### Computed change in volume per atom and distance to the site's neighbours for a set of arsenic-doped crystals that contain silicon

The change in volume per atom and distance to the site's neighbours shown for these 9 arsenic-doped crystals that contain silicon are calculated values, obtained with PBEsol in VASP.

```json
[
  {"crystal": "Si4Ge", "crystal structure": "R-3m", "defect": "As-doped, cell of 30 atoms", "change in volume (%)": -0.4, "mean distance to neighbours (Å)": 2.4206},
  {"crystal": "Si9Ge", "crystal structure": "I-4", "defect": "As-doped, cell of 40 atoms", "change in volume (%)": -0.3, "mean distance to neighbours (Å)": 2.4299},
  {"crystal": "Si3Ge", "crystal structure": "R3", "defect": "As-doped, cell of 24 atoms", "change in volume (%)": 0.1, "mean distance to neighbours (Å)": 2.4458},
  {"crystal": "Si4Ge5Sn", "crystal structure": "Imm2", "defect": "As-doped, cell of 30 atoms", "change in volume (%)": 0.1, "mean distance to neighbours (Å)": 2.4523},
  {"crystal": "CaSi2", "crystal structure": "R-3m", "defect": "As-doped, cell of 48 atoms", "change in volume (%)": -0.1, "mean distance to neighbours (Å)": 2.4679},
  {"crystal": "Si5GeSn2", "crystal structure": "Cmm2", "defect": "As-doped, cell of 32 atoms", "change in volume (%)": 0.5, "mean distance to neighbours (Å)": 2.5648},
  {"crystal": "CoSi", "crystal structure": "R3", "defect": "As-doped, +1.6% biaxial strain in the (111) plane, cell of 32 atoms", "change in volume (%)": 0.5, "mean distance to neighbours (Å)": 2.5654},
  {"crystal": "W3MoSi8", "crystal structure": "Cmmm", "defect": "As-doped, cell of 24 atoms", "change in volume (%)": 1.0, "mean distance to neighbours (Å)": 2.6490},
  {"crystal": "PtSi", "crystal structure": "Pnma", "defect": "As-doped, cell of 32 atoms", "change in volume (%)": 1.1, "mean distance to neighbours (Å)": 2.6792}
]
```

No other crystal in the table reaches the distance to the site's neighbours of As-doped PtSi, 2.6792 Å, and none falls below that of As-doped Si4Ge, 2.4206 Å. Where the distance to the site's neighbours is larger, the change in volume per atom is usually larger too. One pair that goes against it is As-doped CaSi2 and As-doped Si3Ge. Although As-doped CaSi2 has the larger distance to the site's neighbours, 2.4679 Å compared with 2.4458 Å, its change in volume per atom of -0.1 % is smaller than the 0.1 % of As-doped Si3Ge. A mean distance to the site's neighbours of 2.4627 Å for the 5 crystals that contain germanium stands against 2.5904 Å for all the others.